## Survey of point defects in crystals that contain lithium: maximum atomic spin moment and change in volume per atom

The table lists the maximum atomic spin moment and change in volume per atom of 10 point defects in crystals that contain lithium, all calculated with PBE in VASP 6.6.1.

```
crystal,crystal structure,defect,max. spin moment of an atom (μB),change in volume (%)
Li2TaNbO6,R3,"Ni-doped, cell of 40 atoms",1.13,0.329
Li5PCl2,P2/m,"Mg-doped, cell of 32 atoms",0.10,2.609
Li4H3BrO3,P2_1/m,6.25% Co,1.80,0.029
Ba2LiOsO6,Fm-3m,25% Sr,0.30,-2.374
LiFeAs,P4/nmm,"Sn-doped, cell of 24 atoms",1.68,1.690
Cs2LiLuCl6,Fm-3m,"Ce-doped, cell of 40 atoms",0.99,1.856
LiRhF6,R-3,"Mo-doped, cell of 32 atoms",1.03,1.135
Li5CuSO2,P4/mmm,"N-doped, cell of 36 atoms",0.47,-3.073
Li4ZnH3N3,Imm2,8.33% C,0.33,1.138
LiCo2,P6_3/mmc,12.5% Ni,1.69,0.114
```

For these crystals, the maximum atomic spin moment and the change in volume per atom appear unrelated.